# Band gaps of crystals that contain fluorine

Calculated band gaps for 8 crystals that contain fluorine. Method WC, program FLEUR. Structures relaxed beforehand with PBE. The mean atomic mass column comes from the formula, not from the calculations.

```
crystal	mean atomic mass (u)	band gap (eV)
LiYF4 (R-3m)	28.64	6.8
Ag2F (CdI2 type)	78.25	0.0
KF (rock salt)	29.05	6.0
NaBiF4 (R-3m)	51.33	4.4
Sr2Ti2Sb2OF2 (I4/mmm)	63.17	0.0
NaYF4 (R-3m)	31.31	6.7
MgHgF4 (Cmmm)	50.15	2.0
KYF4 (R-3m)	34.00	7.2
```

In most rows a larger band gap goes with a lower mean atomic mass. KYF4 and KF go against the trend. Band gap: 7.2 eV and 6.0 eV. Mean atomic mass: 34.00 u and 29.05 u, so the mean atomic mass of KYF4 is higher.

Replacing one element down its group does not move the band gap consistently: LiYF4 6.8 eV, NaYF4 6.7 eV, KYF4 7.2 eV. Mean band gap: 6.9 eV for the 3 crystals that contain yttrium, 2.5 eV for the others.